The linear thermal expansion coefficient at 300 K, longitudinal speed of sound and entropy at 298 K given here for 14 crystals that contain cobalt came from PBEsol calculations run in VASP 6.6.1.

| crystal | structure | linear thermal expansion at 300 K (×10⁻⁶/K) | longitudinal speed of sound (km/s) | entropy at 298 K (J/(K·mol of atoms)) |
|---|---|---|---|---|
| Be5Co | F-43m | 10.8 | 9.7 | 12.8 |
| CoB | Pnma | 6.9 | 8.5 | 14.8 |
| CoNiSi4 | P4/mmm | 8.3 | 7.6 | 19.6 |
| AlCo | CsCl type | 9.2 | 7.5 | 21.1 |
| ScZrCo4Si4 | Cmmm | 7.6 | 7.3 | 22.2 |
| LuYCo6B4 | P6/mmm | 7.5 | 6.8 | 22.5 |
| LiCo2Ge | Heusler | 10.8 | 6.4 | 23.2 |
| ZrCoP | half-Heusler | 7.1 | 6.7 | 24.0 |
| Al4CoRu3 | Im-3m | 8.1 | 6.9 | 24.4 |
| V3Co | Pm-3n | 6.9 | 7.3 | 25.4 |
| NbAlCo2 | P4/mmm | 8.9 | 6.6 | 26.9 |
| TiCoSb | half-Heusler | 7.7 | 5.9 | 27.3 |
| CoSe2 | Pa-3 | 10.2 | 5.6 | 30.2 |
| LiCoSe2 | R-3m | 16.5 | 4.4 | 30.9 |

Be5Co came out with the highest longitudinal speed of sound (9.7 km/s), while LiCoSe2 had the lowest (4.4 km/s). In most pairs of crystals, the one with the higher entropy at 298 K had the lower longitudinal speed of sound. V3Co and LiCo2Ge did not fit this. The entropy at 298 K of V3Co was higher (25.4 J/(K·mol of atoms) against 23.2 J/(K·mol of atoms)), but its longitudinal speed of sound, 7.3 km/s, was higher than the 6.4 km/s of LiCo2Ge.